The density of states near the Fermi level and mean nearest-neighbour distance reported here for 11 films that contain niobium are calculated values. I obtained them with PBE, as implemented in Quantum ESPRESSO, and list them in the table.

| crystal | crystal structure | film | DOS within 0.2 eV of the Fermi level (states/eV per atom) | mean nearest-neighbour distance (Å) |
|---|---|---|---|---|
| Nb2VCN2(001) | I4/mmm | 6.7 Å | 0.62 | 2.0918 |
| Nb3WC2(10-10) | – | 11 Å, W at the surface | 0.61 | 2.1486 |
| Ti3Nb(100) | I4/mmm | 8.0 Å | 1.95 | 2.7295 |
| TaNb(110) | – | 9 Å, Ta at the surface | 1.51 | 2.7819 |
| NbIrGe(010) | Pnma | 3.9 Å | 0.90 | 2.5407 |
| TaNbWSi6(001) | – | 13 Å, Nb at the surface | 0.54 | 2.5544 |
| HfNbO4(001) | P2_1/c | 8.0 Å | 0.63 | 1.9724 |
| NbB(001) | Cmcm | 4.8 Å | 0.40 | 2.0662 |
| TiNbGe4(110) | F222 | 8.7 Å | 0.73 | 2.6086 |
| TiNb(0001) | – | 9 Å, Nb at the surface | 1.89 | 2.9108 |
| Nb6C5(110) | C2/m | 4.5 Å | 0.72 | 2.0751 |

On the whole, the mean nearest-neighbour distance rises with the density of states near the Fermi level: where the density of states near the Fermi level is higher, the mean nearest-neighbour distance is mostly larger too. The trend breaks down for Nb6C5(110) relative to TaNbWSi6(001). Its density of states near the Fermi level is higher, at 0.72 states/eV per atom against 0.54 states/eV per atom, but its mean nearest-neighbour distance is smaller, at 2.0751 Å against 2.5544 Å. I also find the opposite behaviour for HfNbO4(001) and Nb3WC2(10-10), where the higher density of states near the Fermi level belongs to HfNbO4(001) (0.63 states/eV per atom, compared with 0.61 states/eV per atom for Nb3WC2(10-10)) but the mean nearest-neighbour distance of HfNbO4(001), 1.9724 Å, is smaller than the 2.1486 Å obtained for Nb3WC2(10-10). Although the density of states near the Fermi level is almost equal for TiNbGe4(110) (0.73 states/eV per atom) and Nb6C5(110) (0.72 states/eV per atom), the mean nearest-neighbour distance is 2.6086 Å for the former and 2.0751 Å for the latter.